**Calculated values of maximum zone-centre phonon frequency without LO shift and bulk modulus for crystals that contain phosphorus**

Using PET-OMAD-S in UPET 0.3.1, we calculated the maximum zone-centre phonon frequency without LO shift and bulk modulus of 8 crystals that contain phosphorus, which the table below summarizes.

```
crystal,"max. phonon at Γ, no LO shift (cm⁻¹)",bulk modulus (GPa)
Ir2P (antifluorite),331.68,290.3
Al6AsP5 (C222),437.56,79.9
AlGa4P5 (I-4),419.94,79.2
AlGa2In3P6 (P31m),402.19,70.6
GaIn4P5 (I-4m2),338.08,67.6
Ga3Sb2P5 (R3m),383.65,65.7
In2PbP2 (Cmcm),449.52,43.7
Ba2PI (R-3m),199.15,24.8
```

The bulk modulus spans from 24.8 GPa for Ba2PI to 290.3 GPa for Ir2P. Across these crystals, the maximum zone-centre phonon frequency without LO shift does not follow the bulk modulus in any clear way.